The table below lists the mean nearest-neighbour distance and surface energy of 16 films that contain nickel, all calculated with MACE-MPA-0 in MACE.

| crystal | crystal structure | film | mean nearest-neighbour distance (Å) | surface energy (J/m²) |
|---|---|---|---|---|
| Al2Ni(001) | Immm | 12.0 Å | 2.5588 | 1.274 |
| NiCu5(100) | C2/m | 15.0 Å | 2.5104 | 1.581 |
| Al6Ni5Pd(001) | C2/m | 6.1 Å | 2.4802 | 1.536 |
| TlNi2Se2(101) | I4/mmm | 3.7 Å | 2.4797 | 0.337 |
| NiPtSiGe(110) | P4mm | 4.7 Å | 2.4785 | 0.694 |
| Fe3Ni2(001) | C2/m | 16.5 Å | 2.4618 | 2.350 |
| Al5Ni2(11-20) | R-3m | 7.0 Å | 2.4559 | 1.220 |
| NiCu(110) | C2/m | 9.5 Å | 2.4244 | 2.078 |
| NiPdSi4(11-20) | R-3m | 5.9 Å | 2.3566 | 1.091 |
| NiPtSi2(010) | Pmn2_1 | 10.7 Å | 2.3487 | 1.665 |
| Ni2Si(100) | Pnma | 5.0 Å | 2.3254 | 1.843 |
| BeCoNiGe(110) | F-43m | 5.8 Å | 2.3125 | 1.353 |
| CoNiSi2(100) | Pmn2_1 | 9.5 Å | 2.2529 | 2.048 |
| MgNiO2(11-20) | R-3m | 7.5 Å | 2.0533 | 1.949 |
| Sr2NiMoO6(100) | I4/m | 11.1 Å | 2.0240 | 0.997 |
| LaNiBN(100) | P4/nmm | 3.7 Å | 1.8022 | 1.213 |

In this set, Al2Ni(001) has the largest mean nearest-neighbour distance, 2.5588 Å, and LaNiBN(100) the smallest, 1.8022 Å. There is no clear trend linking surface energy and mean nearest-neighbour distance among the entries here. Compare Al5Ni2(11-20) and LaNiBN(100). Their surface energy is almost equal, 1.220 J/m² and 1.213 J/m², while the mean nearest-neighbour distance is 2.4559 Å for Al5Ni2(11-20) and 1.8022 Å for LaNiBN(100).